The following table gives the lattice parameter b, mean nearest-neighbour distance and lattice parameter c of 9 crystals of space group P2 that contain chlorine, as calculated with PET-MAD-S 1.6+D3(BJ) in UPET 0.3.1.

```
crystal      b (Å)  mean nearest-neighbour distance (Å)  c (Å)
ZrTiCl8     7.2707                                2.324   6.21
ScTaCl8     7.1960                                2.335   6.21
HfTiCl8     7.2519                                2.315   6.21
TiBr2Cl2    7.4343                                2.330   6.26
HfSnCl8     7.3010                                2.382   6.31
ZrHfCl8     7.3259                                2.385   6.32
TiBr3Cl     7.6333                                2.377   6.33
HfTiBr6Cl2  7.6970                                2.441   6.43
ZrHfBr4Cl4  7.5955                                2.463   6.45
```

The lattice parameter c and the mean nearest-neighbour distance tended to rise together: where the lattice parameter c was larger, the mean nearest-neighbour distance was usually larger as well. A comparison of TiBr2Cl2 and ScTaCl8 gave a contrary result: TiBr2Cl2 had a larger lattice parameter c (6.26 Å, against 6.21 Å for ScTaCl8), but its mean nearest-neighbour distance was smaller (2.330 Å, against 2.335 Å).